The table reports volume per atom and elastic constant C33 for 11 crystals of three elements. These values were not measured but calculated, with PET-OMat-S in UPET 0.3.1. The mean atomic mass is not a result of the calculations but follows directly from the chemical formula.

| crystal | structure | mean atomic mass (u) | volume per atom (Å³) | C33 (GPa) |
|---|---|---|---|---|
| Ga5Bi2Sb3 | R3m | 113 | 31.515 | 80 |
| ScAuTe2 | P-3m1 | 124 | 26.116 | 87 |
| HfZn2Ga | P4/mmm | 95 | 16.468 | 154 |
| CoCu2Sn | P4mm | 76 | 14.047 | 191 |
| FeCoNi6 | P4/mmm | 58 | 10.903 | 250 |
| Al3CoCu | P3m1 | 41 | 14.212 | 260 |
| HfSi5N8 | I-4 | 31 | 10.680 | 272 |
| FeNi7Pt6 | P4/mmm | 117 | 13.074 | 296 |
| Fe4Ni3Pt | I4/mmm | 74 | 11.963 | 300 |
| Nb3Co7W3 | R3m | 96 | 13.254 | 419 |
| ZrTi5N6 | P-3m1 | 35 | 10.034 | 439 |

Crystals with a higher elastic constant C33 tend to have a smaller volume per atom. An exception to this tendency is provided by Nb3Co7W3 and FeCoNi6: Nb3Co7W3 has the higher elastic constant C33 of the two (419 GPa against 250 GPa), yet its volume per atom (13.254 Å³) is larger than that of FeCoNi6 (10.903 Å³). A further exception is given by Fe4Ni3Pt and HfSi5N8: Fe4Ni3Pt has the higher elastic constant C33 (300 GPa against 272 GPa), yet its volume per atom of 11.963 Å³ is larger than that of HfSi5N8 (10.680 Å³). The elastic constant C33 is highest for ZrTi5N6 (439 GPa) and lowest for Ga5Bi2Sb3 (80 GPa).